**Crystals of the CsCl type: density and maximum atomic spin moment**

Calculations with AM05, carried out in Quantum ESPRESSO, provide the density and maximum atomic spin moment of the 10 crystals of the CsCl type listed in the table below.

```
crystal	density (g/cm³)	max. spin moment of an atom (μB)
AlFe	6.01	0.7
TiCo	7.05	0.4
VFe	7.80	0.9
MnZn	7.95	2.7
FeCo	8.75	2.7
MnPd	9.30	3.8
FeRh	10.14	3.2
MnHg	12.56	3.6
MnAu	13.60	3.7
CoPt	16.23	2.0
```

The density ranges from 6.01 g/cm³ for AlFe to 16.23 g/cm³ for CoPt. A tendency can be observed for the maximum atomic spin moment to be larger in crystals whose density is higher, though not without exceptions.

CoPt departs from this tendency: its density is higher than that of MnPd (16.23 g/cm³ against 9.30 g/cm³), yet its maximum atomic spin moment is smaller (2.0 μB against 3.8 μB). The mean density is 8.18 g/cm³ for the 4 crystals that contain iron and 11.12 g/cm³ for those that do not.